## The maximum gap near the Fermi level and maximum atomic spin moment of point defects in crystals that contain oxygen

Here we collect 11 point defects in crystals that contain oxygen and list their maximum gap near the Fermi level and maximum atomic spin moment. All values were calculated with LAK, using VASP 6.6.1. The crystal structures were relaxed beforehand with a different method, r2SCAN.

| crystal | crystal structure | defect | max. gap near the Fermi level (eV) | max. spin moment of an atom (μB) |
|---|---|---|---|---|
| NaMgBO3 | C2/c | 16.7% Ge | 1.89 | 0.3 |
| Ta3NbO10 | Cm | 10% N | 1.73 | 0.6 |
| Ba2TiSnO6 | Fm-3m | 4.17% P | 1.74 | 0.3 |
| Zr3TiO8 | I-42m | Y-doped, cell of 24 atoms | 3.81 | 0.1 |
| CrClO | – | 12.5% N, sheet | 1.37 | 2.9 |
| K3NbO8 | I-42m | 16.7% Ca | 2.81 | 0.4 |
| CdO | zinc blende | Cd vacancy, cell of 31 atoms | 0.32 | 0.3 |
| NaSbO2 | C2/c | Sb vacancy, cell of 31 atoms | 2.48 | 0.1 |
| NaIO4 | I4_1/a | N-doped, cell of 24 atoms | 1.76 | 0.6 |
| NaReO4 | I4_1/a | Na vacancy, cell of 23 atoms | 3.88 | 0.1 |
| KAlSiO4 | P31c | 25% Ba | 4.24 | 0.1 |

As a rule, the crystals with a larger maximum atomic spin moment have a smaller maximum gap near the Fermi level, though the rule is not strict. The tendency does not hold everywhere. Take N-doped NaIO4 and the Cd vacancy in CdO: N-doped NaIO4 has the larger maximum atomic spin moment, 0.6 μB against 0.3 μB, but its maximum gap near the Fermi level of 1.76 eV is larger than the 0.32 eV of the Cd vacancy in CdO. Of all the crystals listed, KAlSiO4 with 25% Ba has the largest maximum gap near the Fermi level (4.24 eV) and the Cd vacancy in CdO the smallest (0.32 eV).